For each of 13 films that contain germanium, the surface energy and work function were calculated using LDA as implemented in Quantum ESPRESSO 7.5, and the results are collected in the following table.

```
crystal         crystal structure    film  surface energy (J/m²)  work function (eV)
MnCrGe2(110)              Heusler   6.2 Å                   1.27               4.756
Pd2Ge(10-10)                P-62m  11.5 Å                   1.73               5.045
Pt2SiGe(100)               Pmn2_1   3.6 Å                   1.23               5.046
Ni2SiGe(010)               Pmc2_1  11.2 Å                   2.39               4.709
TaMnGe4(100)                 C2/m   4.1 Å                   1.36               4.722
RuGe(001)                   P2_13   7.2 Å                   2.05               4.945
Ge3C(11-20)                  P3m1   7.1 Å                   0.57               4.575
TiNiGe(001)                  Pnma  10.5 Å                   2.80               4.155
NiPtGe2(100)               Pmn2_1   3.6 Å                   1.28               5.149
GePb(11-20)                  R-3m   5.1 Å                   0.46               4.286
Si2Ge2SnC(100)               Imm2   7.5 Å                   1.32               5.006
ScRuGe(10-10)               P-62m  17.8 Å                   2.34               4.192
Si2GeC(11-20)                P3m1   5.1 Å                   0.84               4.941
```

The values of surface energy span the interval between 0.46 J/m², for GePb(11-20), and 2.80 J/m², for TiNiGe(001). The data do not reveal any clear connection between the work function and the surface energy. With a work function of 4.709 eV for Ni2SiGe(010) and 4.722 eV for TaMnGe4(100), the two crystals are almost equal in this respect, but the surface energy is 2.39 J/m² for Ni2SiGe(010) and 1.36 J/m² for TaMnGe4(100). Averaged over the 3 crystals that contain nickel, the surface energy is 2.16 J/m². For the other crystals the average is 1.32 J/m².